Films with (001) faces: band gap, electron affinity and ionisation energy

For 6 films with (001) faces, the table gives the band gap, electron affinity and ionisation energy as calculated with PBE in PySCF. The geometries come from an earlier relaxation with PBEsol.

```
crystal,crystal structure,film,band gap (eV),electron affinity (eV),ionisation energy (eV)
PbS(001),rock salt,14.8 Å,0.740,3.43,4.2
Ge(001),diamond,"8.5 Å, H-capped",1.236,3.63,4.9
SnS2(001),Fd-3m,10.3 Å,0.868,5.03,5.9
CaS(001),rock salt,5.6 Å,2.746,2.20,4.9
RuSe2(001),Pa-3,11.9 Å,0.472,4.46,4.9
CsI(001),rock salt,11.5 Å,3.970,1.44,5.4
```

The largest band gap belongs to CsI(001) (3.970 eV), the smallest band gap to RuSe2(001) (0.472 eV). Crystals with a larger band gap mostly have a smaller electron affinity. An exception: Ge(001), with a larger band gap than PbS(001) (1.236 eV against 0.740 eV), has an electron affinity of 3.63 eV, which is larger than the 3.43 eV of PbS(001).